Calculations with LDA in CP2K 2026.2 provide the mean nearest-neighbour distance, density of states near the Fermi level and density of the 16 crystals of two elements shown in the table below. It should be kept in mind that the mean atomic mass is determined by the formula, not by the calculations.

| crystal | mean nearest-neighbour distance (Å) | DOS within 0.2 eV of the Fermi level (states/eV per atom) | density (g/cm³) | mean atomic mass (u) |
|---|---|---|---|---|
| Ti3Sn (P6_3/mmc) | 2.8521 | 1.012 | 6.46 | 65.6 |
| CuI2 (P4_2/nmc) | 2.5223 | 1.002 | 5.74 | 105.8 |
| LaMg (CsCl type) | 3.3847 | 0.975 | 4.54 | 81.6 |
| CoSi (CsCl type) | 2.3647 | 0.890 | 7.10 | 43.5 |
| ScAg (CsCl type) | 2.8951 | 0.847 | 6.79 | 76.4 |
| LaGe (Pnma) | 2.8840 | 0.799 | 6.85 | 105.8 |
| ScSe (zinc blende) | 2.5570 | 0.648 | 4.00 | 62.0 |
| Ni2B (I4/mcm) | 2.0878 | 0.589 | 8.61 | 42.7 |
| ScP2 (P6/mmm) | 2.4945 | 0.480 | 3.77 | 35.6 |
| CuSe (rock salt) | 2.5122 | 0.472 | 7.46 | 71.3 |
| Mg2Cd (antifluorite) | 2.8721 | 0.464 | 3.67 | 53.7 |
| InTl (R-3m) | 3.3161 | 0.442 | 10.12 | 159.6 |
| Al2In (CdI2 type) | 2.8712 | 0.417 | 4.90 | 56.3 |
| Al2Cu (P-3m1) | 2.5145 | 0.234 | 4.68 | 39.2 |
| Si2C (C2/m) | 1.7929 | 0.187 | 2.94 | 22.7 |
| TiC (WC type) | 2.1744 | 0.165 | 4.86 | 29.9 |

The mean nearest-neighbour distance is largest for LaMg, at 3.3847 Å, and smallest for Si2C, at 1.7929 Å. As a rule, though with some exceptions, the crystals with a higher mean atomic mass are also those with a larger mean nearest-neighbour distance. CuI2 departs from this trend. Its mean atomic mass is higher than that of Mg2Cd (105.8 u against 53.7 u), yet its mean nearest-neighbour distance is smaller (2.5223 Å against 2.8721 Å).